**Calculated band gaps for crystals with the spinel structure**

For 10 crystals with the spinel structure, the table reports the band gaps, computed at the GLLB-SC level in GPAW 26.7.0. Structural relaxation was carried out separately, with PBEsol, before the properties were computed. The column of mean atomic mass is computed from composition, not from the calculations.

| crystal | mean atomic mass (u) | band gap (eV) |
|---|---|---|
| MgRh2O4 | 42.02 | 2.570 |
| ZnIn2S4 | 60.47 | 2.640 |
| ZnIn2O4 | 51.29 | 3.132 |
| MgSc2S4 | 34.64 | 3.322 |
| Al2CdS4 | 42.09 | 4.171 |
| MgAl2S4 | 29.50 | 4.631 |
| ZnGa2O4 | 38.40 | 4.684 |
| Si2GeN4 | 26.40 | 4.807 |
| CdAl2O4 | 32.91 | 5.054 |
| ZnAl2O4 | 26.19 | 6.732 |

Crystals with a larger band gap tend to have a lower mean atomic mass, although the relation is not strict. One case that departs from this is ZnIn2O4, whose band gap of 3.132 eV exceeds the 2.570 eV of MgRh2O4, while its mean atomic mass of 51.29 u is higher than the 42.02 u of MgRh2O4. For ZnAl2O4 6.732 eV, ZnGa2O4 4.684 eV, ZnIn2O4 3.132 eV, where one element descends its group, every step brings a decrease in the band gap.